All values in this table were calculated with PBEsol, using the unnamed plane-wave code. It covers the surface energy and density of states near the Fermi level of 11 films that contain nickel.

| crystal | crystal structure | film | surface energy (J/m²) | DOS within 0.2 eV of the Fermi level (states/eV per atom) |
|---|---|---|---|---|
| AlNiCu2(110) | F-43m | 4.0 Å | 1.80 | 0.499 |
| NiCu2Pt(010) | Cm | 6.6 Å | 2.17 | 0.975 |
| FeNi(001) | Pmma | 12.9 Å | 2.43 | 0.820 |
| AlNiCu(11-20) | P3m1 | 6.7 Å | 1.83 | 0.642 |
| CoNiPd(11-20) | P3m1 | 5.2 Å | 2.19 | 1.206 |
| Mn2NiPd(110) | P4/mmm | 4.1 Å | 1.86 | 0.615 |
| CoNiSi4(11-20) | R-3m | 7.5 Å | 1.78 | 0.386 |
| AlNi(110) | CsCl type | 4.0 Å | 1.88 | 0.755 |
| Fe5Ni2(100) | C2/m | 8.2 Å | 2.71 | 1.133 |
| NiIrSn4(101) | P4/mmm | 10.9 Å | 0.78 | 0.327 |
| Nb2Ni(100) | I4/mcm | 9.2 Å | 2.77 | 1.217 |

In most cases, the crystals with the higher density of states near the Fermi level also showed the higher surface energy. Against the tendency, NiCu2Pt(010) shows a higher density of states near the Fermi level than FeNi(001) (0.975 states/eV per atom vs. 0.820 states/eV per atom), while its surface energy is lower (2.17 J/m² vs. 2.43 J/m²).